Below are 7 crystals with the Heusler structure. For each, lattice parameter a and minimum optical phonon frequency were calculated with WC, using GPAW 26.7.0.

```
crystal  a (Å)  min. optical phonon at Γ (cm⁻¹)
LiAl2Ni  5.854                           216.88
LiAl2Cu  6.011                           181.81
LiAl2Pt  6.062                           192.13
LiAl2Pd  6.069                           194.09
LiSc2Rh  6.500                           150.93
LiInAg2  6.515                            92.44
LiAg2Sb  6.654                            81.10
```

A larger lattice parameter a mostly goes with a lower minimum optical phonon frequency. LiAl2Pd does not follow this. Its lattice parameter a is larger than that of LiAl2Cu, 6.069 Å against 6.011 Å. Yet its minimum optical phonon frequency is higher: 194.09 cm⁻¹ against 181.81 cm⁻¹. For LiSc2Rh and LiInAg2, the lattice parameter a is close: 6.500 Å and 6.515 Å. The minimum optical phonon frequency, however, is 150.93 cm⁻¹ for LiSc2Rh and 92.44 cm⁻¹ for LiInAg2. The lattice parameter a is largest for LiAg2Sb (6.654 Å) and smallest for LiAl2Ni (5.854 Å).